Crystals that contain caesium: formation energy and band gap

Here are 16 crystals that contain caesium with their formation energy and band gap. The values come from PBEsol calculations run in GPAW.

| crystal | structure | formation energy (eV/atom) | band gap (eV) |
|---|---|---|---|
| CsTaCl3 | P6_3/mmc | -1.331 | 0.0 |
| CsHfSb | P4/nmm | -0.313 | 0.0 |
| CsC8 | P6/mmm | -0.094 | 0.0 |
| CsRbLa2Si8 | C2 | -0.185 | 0.0 |
| Cs2InAgBr2Cl4 | I4/mmm | -1.400 | 0.4 |
| CsBiS2 | R-3m | -0.817 | 1.2 |
| CsInCl4 | R-3m | -1.322 | 1.3 |
| CsKMgSe2 | P-4m2 | -0.842 | 1.5 |
| Cs4SnPbCl12 | P4/mmm | -1.525 | 1.6 |
| CsLaS2 | R-3m | -1.918 | 2.3 |
| Cs2HgCl4 | P2_1 | -1.506 | 3.0 |
| CsSrI3 | cubic perovskite | -1.820 | 3.6 |
| Cs2IBr | Pmmm | -1.807 | 3.7 |
| Cs2NaCl3 | P-3m1 | -1.922 | 4.6 |
| Cs2NaInF6 | Fm-3m | -2.757 | 5.6 |
| Cs2SnF6 | Fm-3m | -2.779 | 5.8 |

- As a rule, though with exceptions, the formation energy is lower where the band gap is larger.
- This does not hold for CsBiS2 and CsTaCl3, though: the band gap of CsBiS2 is larger (1.2 eV compared with 0.0 eV), yet its formation energy is higher than that of CsTaCl3 (-0.817 eV/atom compared with -1.331 eV/atom).
- CsKMgSe2 and Cs2InAgBr2Cl4 are another exception: CsKMgSe2 has the larger band gap (1.5 eV against 0.4 eV), yet its formation energy is higher (-0.842 eV/atom against -1.400 eV/atom).